# Results for crystals that contain gallium: band gaps

We consider 18 crystals that contain gallium. Their band gaps were computed in the unnamed plane-wave code at the HSE06+D3(BJ)-ATM level and are listed below. The geometries were not relaxed with the same method. They had been relaxed with PBEsol in advance. Unlike the other columns, the mean atomic mass requires no calculation. The formula determines it.

| crystal | structure | mean atomic mass (u) | band gap (eV) |
|---|---|---|---|
| ScAl3Ga2N6 | Cm | 29 | 4.3 |
| Y2Al5GaN8 | P4/mmm | 31 | 3.1 |
| Al3Ga2InN6 | Cm | 35 | 3.2 |
| Sc4GaInN6 | Pm | 37 | 2.2 |
| Ga2O3 | Pbcn | 37 | 4.2 |
| MgScGaSnN4 | Pm | 39 | 2.4 |
| Ga3InO6 | R3 | 42 | 3.9 |
| GaInCu2O4 | P-3m1 | 47 | 1.8 |
| Ga2InP3 | I-4m2 | 58 | 2.1 |
| AlGa2In3P6 | C222 | 58 | 2.1 |
| Ga5SbAs2P2 | Imm2 | 68 | 1.3 |
| TaGaN2 | P3m1 | 70 | 0.0 |
| Ga3InAs4 | P-43m | 78 | 1.0 |
| Ga2InAs3 | I-4m2 | 80 | 0.9 |
| GaIn3As4 | R3m | 89 | 0.3 |
| Ga2InSb3 | I-4m2 | 103 | 0.5 |
| GaInBiAs | R3m | 117 | 0.0 |
| GaInBiSb | R3m | 129 | 0.0 |

The mean atomic mass and the band gap tend to move in opposite directions. Where the mean atomic mass is higher, the band gap is mostly smaller. Ga2InSb3 is an exception. Its mean atomic mass is higher than that of TaGaN2 (103 u against 70 u). Yet its band gap, 0.5 eV, is larger than that of TaGaN2, 0.0 eV. Another exception appears when Ga2O3 is compared with Y2Al5GaN8. Ga2O3 has a higher mean atomic mass (37 u against 31 u). Its band gap is still larger (4.2 eV against 3.1 eV).